Listed below are the lattice parameter a and formation energy of 9 crystals of space group Pm-3n, each computed at the PBEsol level with the unnamed plane-wave code.

```
crystal  a (Å)  formation energy (eV/atom)
Ta3Rh    5.110                       -0.33
Cr3Ge    4.528                       -0.17
Nb3Au    5.174                       -0.14
Ta3Al    5.151                       -0.11
V3Au     4.808                       -0.09
Mn3Ga    4.460                       -0.05
In3Au    5.684                        0.01
V3Cu     4.649                        0.04
Re3Ge    4.882                        0.48
```

The formation energy was highest for Re3Ge (0.48 eV/atom) and lowest for Ta3Rh (-0.33 eV/atom). In this set of crystals, the formation energy varied without any apparent dependence on the lattice parameter a.